Table of formation energy, volume per atom and density for crystals of space group R3m that contain arsenic

The formation energy, volume per atom and density of 13 crystals of space group R3m that contain arsenic were calculated with PET-OMAD-S. The program was UPET. The results are in the table.

```
crystal       formation energy (eV/atom)  volume per atom (Å³)  density (g/cm³)
TlBAsP                              0.34                 19.72              6.8
HgBiAs                              0.07                 27.29              9.8
GaSb3As3P                           0.07                 31.30              4.6
Al2B3As5                            0.03                 17.13              4.5
Al2Ga2Sb3As                        -0.15                 27.37              4.8
Al3GaSb3As                         -0.17                 27.37              4.5
Al2In2As3N                         -0.18                 21.95              4.9
MgSnAs2                            -0.22                 27.59              4.4
Ga3In2As5                          -0.24                 24.94              5.4
Al5In2Sb2As5                       -0.25                 25.87              4.5
Ga4As3P                            -0.33                 22.03              5.0
AlGaAsP                            -0.41                 21.50              3.9
YAlAsP                             -0.67                 26.52              3.5
```

Sort the crystals by volume per atom. The density then rises and falls without a clear trend. To find a density, divide the mean atomic mass by the volume per atom. In units of u and Å³, this quotient times 1.6605 gives g/cm³. Of all the crystals, GaSb3As3P has the largest volume per atom. It is 31.30 Å³. At the other end stands Al2B3As5, with 17.13 Å³. Keep in mind that calculations of this kind cannot tell us whether every crystal here can be made. Some are known only on paper.